The table lists the elastic constant C44, Young's modulus and elastic constant C11 of 14 crystals of three elements, all calculated with PBEsol in VASP.

| crystal | structure | C44 (GPa) | Young's modulus (GPa) | C11 (GPa) |
|---|---|---|---|---|
| SrWO3 | cubic perovskite | 49 | 213 | 423 |
| Ta2AsP | P-6m2 | 204 | 311 | 288 |
| LuCu2Si2 | I4/mmm | 93 | 190 | 213 |
| YGa3N4 | P-43m | 72 | 150 | 209 |
| Sc3CdC | Pm-3m | 67 | 128 | 143 |
| Cd3Se2S | P-3m1 | 38 | 84 | 115 |
| GaNO4 | I-4 | 36 | 67 | 94 |
| LiAgS | half-Heusler | 24 | 61 | 90 |
| CaPb2P2 | P-3m1 | 14 | 49 | 83 |
| LiAlSn | half-Heusler | 40 | 80 | 81 |
| Cd2SeS | I-42d | 24 | 45 | 69 |
| In2BiAs | I-42d | 26 | 51 | 62 |
| RbIO3 | R3m | 19 | 45 | 57 |
| K2WCl6 | Fm-3m | 11 | 22 | 25 |

No crystal in the table had an elastic constant C11 above that of SrWO3, which was 423 GPa, or below that of K2WCl6, which was 25 GPa. In most cases, a higher Young's modulus went with a higher elastic constant C11. The tendency did not hold for LiAlSn and LiAgS. LiAlSn had a Young's modulus of 80 GPa and an elastic constant C11 of 81 GPa, while LiAgS had 61 GPa and 90 GPa, so the higher Young's modulus came with the lower elastic constant C11.